Computed minimum direct gap, ionisation energy and electron affinity for films with (0001) faces

Calculations with PBE, carried out in CP2K, provided the minimum direct gap, ionisation energy and electron affinity of the 7 films with (0001) faces given in the table.

| crystal | crystal structure | film | minimum direct gap (eV) | ionisation energy (eV) | electron affinity (eV) |
|---|---|---|---|---|---|
| LuF3(0001) | P-3c1 | 6.8 Å | 6.7 | 8.9 | 2.240 |
| GeO2(0001) | P3_221 | 11.4 Å | 3.6 | 8.3 | 4.967 |
| LaCl3(0001) | P6_3/m | 8.7 Å | 4.5 | 7.2 | 2.651 |
| AlGaO3(0001) | – | 9 Å, Ga at the surface | 3.4 | 6.6 | 3.201 |
| Si(0001) | P6_3/mmc | 12.7 Å, H-capped | 1.3 | 4.6 | 3.568 |
| MgTiO3(0001) | R-3 | 4.7 Å | 2.5 | 4.1 | 1.898 |
| Sc2O3(0001) | R-3c | 4.8 Å | 3.0 | 4.0 | 1.440 |

Of the crystals listed, LuF3(0001) has the largest minimum direct gap (6.7 eV) and Si(0001) the smallest minimum direct gap (1.3 eV). Where the minimum direct gap is larger, the ionisation energy is mostly higher too. One deviation from the trend is found when Sc2O3(0001) is compared with Si(0001): with a larger minimum direct gap (3.0 eV against 1.3 eV), Sc2O3(0001) nevertheless has an ionisation energy that is lower (4.0 eV against 4.6 eV).